Below are maximum gap near the Fermi level and maximum shift of a host atom for 10 lithium interstitials. Every value is a calculated result. The calculations used PBE and were run in GPAW 26.7.0.

```
crystal     crystal structure                                                                       defect  max. gap near the Fermi level (eV)  max. shift of a host atom (Å)
Si2Ge                      Cm                                            Li interstitial, cell of 37 atoms                                0.34                           0.08
Si8Ge3Sn                 P3m1                                            Li interstitial, cell of 37 atoms                                0.25                           0.09
Si3Ge2                    R3m                                            Li interstitial, cell of 41 atoms                                0.50                           0.10
Al2AsP                   P3m1                                            Li interstitial, cell of 37 atoms                                1.69                           0.12
AlGa2As3                 P3m1                                            Li interstitial, cell of 37 atoms                                0.51                           0.12
ZnSe                 wurtzite                                            Li interstitial, cell of 37 atoms                                1.20                           0.13
K2Pt4Se3S3                 Cm                                            Li interstitial, cell of 25 atoms                                0.93                           0.14
Si5Ge2C                   I-4                                            Li interstitial, cell of 33 atoms                                0.26                           0.15
LiI                  wurtzite  Li interstitial, −1.2% biaxial strain in the (0001) plane, cell of 37 atoms                                3.34                           0.47
LiBr                NiAs type                                            Li interstitial, cell of 49 atoms                                4.81                           0.49
```

The maximum shift of a host atom and the maximum gap near the Fermi level mostly rise together. Where the maximum shift of a host atom is larger, the maximum gap near the Fermi level is usually larger too. Compare the Li interstitial in Si5Ge2C with the Li interstitial in Al2AsP. The maximum shift of a host atom is 0.15 Å for the Li interstitial in Si5Ge2C and 0.12 Å for the Li interstitial in Al2AsP, so it is larger for the Li interstitial in Si5Ge2C. The maximum gap near the Fermi level is 0.26 eV for the Li interstitial in Si5Ge2C and 1.69 eV for the Li interstitial in Al2AsP, which is smaller for the Li interstitial in Si5Ge2C.